# Computed band gaps for crystals that contain zinc

Using rSCAN in GPAW, we calculated the band gaps of 13 crystals that contain zinc, and the results are listed below. Structure relaxation was done separately, with LDA, ahead of the calculations reported here. For mean atomic mass, the formula is all that is needed, so this column is not a calculated property.

| crystal | band gap (eV) | mean atomic mass (u) |
|---|---|---|
| MgZnCdHgTe4 (I-4) | 1.378 | 114 |
| ZnCd3Te4 (P-43m) | 1.440 | 114 |
| ZnHgTeS (R3m) | 0.233 | 106 |
| ZnHgTeS (P3m1) | 0.210 | 106 |
| MgZnCd2Te4 (I-4) | 1.888 | 103 |
| Zn3CdTe4 (P-43m) | 1.747 | 102 |
| Zn2TeSe (P3m1) | 1.099 | 84 |
| ZnSe (rock salt) | 0.000 | 72 |
| ZnSe (NiAs type) | 0.000 | 72 |
| ZnSe (zinc blende) | 2.113 | 72 |
| ZnSe (wurtzite) | 2.169 | 72 |
| Zn3TeS2 (P3m1) | 0.848 | 65 |
| LiZn (Fd-3m) | 0.000 | 36 |

There is no obvious link between mean atomic mass and band gap among these crystals. Splitting the table, the 4 entries that contain cadmium come out at a mean band gap of 1.613 eV, compared with 0.741 eV for the remainder.